Crystals of space group Cmme that contain molybdenum: formation energy and lattice parameter c

The data set covers 7 crystals of space group Cmme that contain molybdenum. Their formation energy and lattice parameter c are computed values, from PBE calculations run in VASP 6.6.1. The mean atomic mass is not a calculated result. It follows directly from the chemical formula.

| crystal | formation energy (eV/atom) | c (Å) | mean atomic mass (u) |
|---|---|---|---|
| RuMoSi4 | -0.40 | 9.1857 | 52 |
| WMo | 0.00 | 8.9843 | 140 |
| ZrTaMo | 0.05 | 6.6966 | 123 |
| CoMoSi4 | -0.23 | 8.8343 | 45 |
| TiMoSi4 | -0.45 | 9.1356 | 43 |
| NbMoSi4 | -0.47 | 9.1834 | 50 |
| WMoSi4 | -0.42 | 9.1216 | 65 |

The largest lattice parameter c in the table belongs to RuMoSi4 (9.1857 Å), and the smallest to ZrTaMo (6.6966 Å). On the whole, formation energy and lattice parameter c move in opposite directions: where the formation energy is higher, the lattice parameter c tends to be smaller. One counter-example is RuMoSi4, whose formation energy of -0.40 eV/atom is higher than the -0.45 eV/atom of TiMoSi4. Even so, its lattice parameter c is larger, at 9.1857 Å compared with 9.1356 Å.